**Data brief: substitution energy and distance to the site's neighbours of phosphorus-doped crystals**

This brief records the substitution energy and distance to the site's neighbours calculated for 6 phosphorus-doped crystals. All values came from PBE+D3(BJ) calculations run in VASP.

```
crystal,crystal structure,defect,substitution energy (eV),mean distance to neighbours (Å)
ZrSnS4,P2/m,"P-doped, cell of 24 atoms",1.768,2.47
Hf4TeSe6S,Pm,"P-doped, cell of 24 atoms",1.716,2.54
GaIn3Se4,P3m1,"P-doped, cell of 32 atoms",1.682,2.51
MoSeS,Cm,"P-doped, cell of 24 atoms",1.591,2.41
MoSe2,P6_3/mmc,"P-doped, cell of 24 atoms",1.159,2.40
W2TeSe3,P3m1,"P-doped, cell of 24 atoms",0.207,2.42
```

Of all entries, P-doped Hf4TeSe6S gave the largest distance to the site's neighbours (2.54 Å) and P-doped MoSe2 the smallest (2.40 Å). Crystals with a larger distance to the site's neighbours mostly had a higher substitution energy as well. An exception appeared between P-doped Hf4TeSe6S and P-doped ZrSnS4. The distance to the site's neighbours was 2.54 Å for P-doped Hf4TeSe6S and 2.47 Å for P-doped ZrSnS4, but the substitution energy was 1.716 eV and 1.768 eV, so the substitution energy of P-doped Hf4TeSe6S was lower. The defects were neutral, and their energies refer to atoms exchanged with the pure elements.